### Calculated work function and density of states near the Fermi level of films with (001) faces that contain molybdenum

This table covers 7 films with (001) faces that contain molybdenum. For each crystal it gives the work function and density of states near the Fermi level. The values come from calculations with PBE, run in Quantum ESPRESSO 7.5.

| crystal | crystal structure | film | work function (eV) | DOS within 0.2 eV of the Fermi level (states/eV per atom) |
|---|---|---|---|---|
| Co2MoB4(001) | Immm | 18.6 Å | 5.02 | 0.4 |
| FeMo2(001) | – | 13 Å, Mo at the surface | 4.91 | 0.9 |
| NiMo(001) | P4/nmm | 10.9 Å | 4.23 | 1.6 |
| MoSi(001) | P2_13 | 7.3 Å | 4.20 | 0.7 |
| Nb3Mo2B5(001) | – | 8 Å, Mo at the surface | 4.05 | 0.6 |
| Mo(001) | – | 8 Å, Mo at the surface | 3.95 | 1.4 |
| Mo2C(001) | Pbcn | 10.4 Å | 3.69 | 0.7 |

In this table, the work function and the density of states near the Fermi level show no clear relation. The largest work function belongs to Co2MoB4(001). The smallest work function belongs to Mo2C(001).